We calculated the band gaps of 17 crystals that contain selenium with GLLB-SC. The calculations were run in GPAW. The results are in the table. The crystal structures were relaxed with r2SCAN before these calculations. We did not calculate the mean atomic mass. It comes directly from the formula of each crystal.

| crystal | structure | band gap (eV) | mean atomic mass (u) |
|---|---|---|---|
| Mg3ZnSeS3 | Cm | 4.51 | 39 |
| Mg5Se4S | Immm | 3.97 | 47 |
| BeCdSeS | Pmm2 | 2.76 | 58 |
| Mg5PbSe4S2 | Cm | 2.94 | 59 |
| Zn2SeS | R3m | 2.62 | 60 |
| GeSeS | I2_12_12_1 | 3.24 | 61 |
| MgZnSe2 | R-3m | 1.20 | 62 |
| KGaSe2 | I-42d | 3.31 | 67 |
| SrMgSe2 | P4/mmm | 2.90 | 67 |
| Ba2CdSe2F2 | P-4m2 | 3.53 | 83 |
| ZnCdSe2 | R3m | 1.50 | 84 |
| Cd4TeSe2S | Cm | 1.03 | 96 |
| Cd4Te2SeS | P-42m | 1.20 | 102 |
| Cd2TeSe | P3m1 | 0.68 | 108 |
| Cd2TeSe | F-43m | 0.86 | 108 |
| Pb2SeS | Pmm2 | 1.09 | 131 |
| Sn2Pb4Te4SeS | Cm | 0.95 | 141 |

The mean atomic mass and the band gap tend to move in opposite directions. A crystal with a higher mean atomic mass usually has a smaller band gap. Ba2CdSe2F2 does not fit the trend when compared with BeCdSeS. It has the higher mean atomic mass of the two (83 u and 58 u). However, its band gap is larger (3.53 eV and 2.76 eV). 5 crystals in the table contain tellurium. Their mean band gap is 0.94 eV. The other crystals have a mean band gap of 2.80 eV.